### Calculated density of states near the Fermi level, change in volume per atom and distance to the site's neighbours of point defects in crystals that contain silicon

For 8 point defects in crystals that contain silicon, the density of states near the Fermi level, change in volume per atom and distance to the site's neighbours given below were calculated with PBE in VASP.

| crystal | crystal structure | defect | DOS within 0.4 eV of the Fermi level (states/eV per atom) | change in volume (%) | mean distance to neighbours (Å) |
|---|---|---|---|---|---|
| LaSi | Cmcm | 6.25% Zr | 0.70 | −1.96 | 3.38 |
| Ni2SiGe | Pmc2_1 | 25% Co | 0.49 | −0.32 | 2.56 |
| Si3GeC2 | Pm | As-doped, cell of 24 atoms | 0.14 | 0.10 | 2.33 |
| Ni3PtSi4 | R3 | 12.5% Al | 0.36 | 0.15 | 2.67 |
| Si4GeC | Cm | N-doped, cell of 36 atoms | 0.10 | 0.18 | 2.05 |
| PtSi | Pnma | Au-doped, cell of 32 atoms | 0.27 | 0.82 | 2.74 |
| Pt4Si3Ge | Pm | 8.33% Bi, −3% biaxial strain in the (001) plane | 0.33 | 3.77 | 2.87 |
| HfTiSi2Ge2 | F222 | 25% Sn | 0.36 | 5.53 | 2.93 |

Crystals with a larger distance to the site's neighbours tend to have a higher density of states near the Fermi level as well. Compared with Ni2SiGe with 25% Co, Pt4Si3Ge with 8.33% Bi has a larger distance to the site's neighbours (2.87 Å against 2.56 Å) but a lower density of states near the Fermi level (0.33 states/eV per atom against 0.49 states/eV per atom), contrary to the trend. Among these crystals, the density of states near the Fermi level is highest for LaSi with 6.25% Zr (0.70 states/eV per atom) and lowest for N-doped Si4GeC (0.10 states/eV per atom).